**Crystals that contain tungsten, densities of states near the Fermi level**

Calculated values, WC in FLEUR: densities of states near the Fermi level for 12 crystals that contain tungsten, one row per crystal. The crystal structures had been relaxed with r2SCAN before these calculations. Mean atomic masses follow from the formulas alone.

```
crystal,mean atomic mass (u),DOS within 0.2 eV of the Fermi level (states/eV per atom)
Ir2W (Cmcm),189.4,0.57
ReW2 (Fmmm),184.6,0.76
InW6Sn (Pm-3),167.1,0.54
Ag3W5 (C2/m),155.4,0.73
WMo (Cmm2),139.9,0.57
NbW3Mo2 (Amm2),139.4,0.46
Ta4WMo5 (P4/mmm),138.7,0.54
NbW (Cmme),138.4,0.66
Ta3W3N4 (P4mm),115.0,0.28
WAs2 (P6_222),111.2,0.51
TaWMoP3 (Cm),92.3,0.50
NbAl6W (P4/mmm),54.8,0.45
```

The density of states near the Fermi level of ReW2, 0.76 states/eV per atom, is the highest density of states near the Fermi level here, while that of Ta3W3N4, 0.28 states/eV per atom, is the lowest density of states near the Fermi level. Crystals with a higher mean atomic mass mostly have a higher density of states near the Fermi level as well, though not in every case. One exception is InW6Sn: its mean atomic mass is higher than that of NbW (167.1 u against 138.4 u), yet its density of states near the Fermi level is lower (0.54 states/eV per atom against 0.66 states/eV per atom). Ir2W and Ag3W5 likewise do not fit. I get a higher mean atomic mass for Ir2W (189.4 u) than for Ag3W5 (155.4 u), and still the density of states near the Fermi level of Ir2W (0.57 states/eV per atom) is lower than that of Ag3W5 (0.73 states/eV per atom). Mean density of states near the Fermi level: 0.44 states/eV per atom over the 3 crystals that contain tantalum, 0.58 states/eV per atom over all others. Similar mean atomic mass, different density of states near the Fermi level: NbW3Mo2 has 139.4 u and 0.46 states/eV per atom, NbW has 138.4 u and 0.66 states/eV per atom.